Calculated minimum optical phonon frequency and maximum zone-centre phonon frequency without LO shift of crystals of three elements

Listed below are 15 crystals of three elements with their minimum optical phonon frequency and maximum zone-centre phonon frequency without LO shift. All values were calculated with GFN1-xTB in tblite.

```
crystal           min. optical phonon at Γ (cm⁻¹)  max. phonon at Γ, no LO shift (cm⁻¹)
Ge2Sn9C (P3m1)                               -250                                544.14
ZrTi7N4 (Amm2)                               -125                                407.74
ZrTi3Se8 (P-4m2)                             -106                                332.50
LiW6Se8 (R-3)                                 -84                                471.08
HfGa4O8 (C2/m)                                -35                                653.40
SiGe6Sn3 (R3m)                                 27                                363.48
Si4Ge3Sn (Pmm2)                                41                                354.28
Si2Ge3Sn (C222)                                44                                343.99
Al6AsP5 (P3m1)                                 47                                430.66
Si4GeSn (Imm2)                                 52                                458.75
Ga3As2P (Cm)                                   55                                312.84
Si7SnC8 (P3m1)                                 68                                870.24
Al3InP4 (P-43m)                                78                                360.39
Co3IrSi4 (R3)                                 125                                387.97
Ti3MoC4 (I4/mmm)                              199                                554.71
```

Within this table, the maximum zone-centre phonon frequency without LO shift gives no clear indication of the minimum optical phonon frequency. Ge2Sn9C and Ti3MoC4 have nearly the same maximum zone-centre phonon frequency without LO shift (544.14 cm⁻¹ and 554.71 cm⁻¹), but clearly different minimum optical phonon frequencies: -250 cm⁻¹ and 199 cm⁻¹. Negative entries in the phonon table are used to mark imaginary frequencies, and such a frequency indicates that the structure is not stable in this form.